The maximum shift of a host atom and gap between filled and empty levels of 18 point defects in crystals that contain magnesium were calculated with PBEsol in VASP 6.6.1, and the results are collected in the following table.

| crystal | crystal structure | defect | max. shift of a host atom (Å) | gap between filled and empty levels (eV) |
|---|---|---|---|---|
| MgZn2S3 | R3m | S vacancy (next to 4 Zn), cell of 23 atoms | 0.6 | 1.7 |
| MgBe2As2 | P-3m1 | Be-on-Mg antisite, cell of 45 atoms | 0.1 | 0.3 |
| Mg2Zn3O5 | I-4m2 | Mg-on-Zn antisite (site 1 of 2), cell of 50 atoms | 0.0 | 1.4 |
| Mg3Zn2O5 | R-3m | Zn vacancy, cell of 39 atoms | 0.1 | 0.0 |
| MgSc4ZnS8 | F-43m | Zn-on-Sc antisite, cell of 28 atoms | 0.0 | 0.0 |
| ScAlMgO4 | R3m | Sc-on-Mg antisite, cell of 28 atoms | 0.1 | 0.0 |
| Na2MgSn | P6_3/mmc | Na vacancy, +1.5% biaxial strain in the (0001) plane, cell of 31 atoms | 0.5 | 0.0 |
| MgCo2S4 | spinel | Co vacancy, cell of 27 atoms | 0.3 | 0.0 |
| MgZn2O3 | P-3m1 | O vacancy (next to 6 Zn), cell of 23 atoms | 0.4 | 1.3 |
| MgGeO3 | R32 | Ge vacancy, cell of 39 atoms | 0.2 | 0.0 |
| MgHg2Te3 | P3m1 | Hg-on-Mg antisite, cell of 24 atoms | 0.1 | 0.0 |
| Mg2TeSe | Pmn2_1 | Se-on-Te antisite, cell of 32 atoms | 0.2 | 1.9 |
| CaMg4O5 | R-3m | Ca-on-Mg antisite (site 2 of 2), cell of 40 atoms | 0.1 | 4.2 |
| Mg2Zn4Te3Se3 | P3m1 | Mg interstitial, cell of 37 atoms | 2.7 | 0.4 |
| Mg2AsBr | R3m | As vacancy, cell of 27 atoms | 0.9 | 0.0 |
| Mg4HfN4 | P-43m | Mg interstitial, cell of 37 atoms | 2.4 | 0.5 |
| MgSe | rock salt | O interstitial, cell of 33 atoms | 0.8 | 1.8 |
| MgZnO2 | R3m | O vacancy (next to 1 Mg and 3 Zn), cell of 27 atoms | 0.2 | 2.1 |

No clear connection between the maximum shift of a host atom and the gap between filled and empty levels can be read from these values. For the 3 crystals that contain selenium, the maximum shift of a host atom averages 1.2 Å, whereas the remaining crystals have a mean of 0.4 Å.